Calculated substitution energy and density of states near the Fermi level of point defects in crystals that contain nickel

This table gives 10 point defects in crystals that contain nickel and their substitution energy and density of states near the Fermi level. All values come from PBE calculations run in VASP.

| crystal | crystal structure | defect | substitution energy (eV) | DOS within 0.4 eV of the Fermi level (states/eV per atom) |
|---|---|---|---|---|
| NiCu6Pt | P4/mmm | Zn-doped, cell of 32 atoms | -0.5 | 0.41 |
| NiPdSi2 | Pmn2_1 | Zn-doped, cell of 32 atoms | 0.1 | 0.28 |
| In3Ni2 | P-3m1 | Cd-doped, cell of 30 atoms | 0.3 | 0.38 |
| AlNi | CsCl type | Si-doped, cell of 32 atoms | 0.4 | 0.42 |
| Co3NiSi8 | Pmmm | Fe-doped, cell of 24 atoms | 0.5 | 0.33 |
| NiSi | Pnma | As-doped, cell of 32 atoms | 0.7 | 0.31 |
| Al4Ni3Pt | P4/mmm | Cu-doped, cell of 32 atoms | 0.8 | 0.38 |
| Al3NiCu2 | P2/m | Li-doped, cell of 24 atoms | 1.2 | 0.22 |
| NiPtSi2 | Pmc2_1 | Cu-doped, cell of 32 atoms | 1.4 | 0.27 |
| CoNi4Si10 | Immm | Ag-doped, cell of 30 atoms | 3.3 | 0.27 |

The density of states near the Fermi level and the substitution energy tend to move in opposite directions. A higher density of states near the Fermi level usually goes with a lower substitution energy. Cu-doped Al4Ni3Pt and Zn-doped NiPdSi2 are an exception. Cu-doped Al4Ni3Pt has the higher density of states near the Fermi level (0.38 states/eV per atom against 0.28 states/eV per atom). Yet its substitution energy is higher, at 0.8 eV against 0.1 eV. Of the crystals in the table, Ag-doped CoNi4Si10 has the highest substitution energy, at 3.3 eV. Zn-doped NiCu6Pt has the lowest, at -0.5 eV.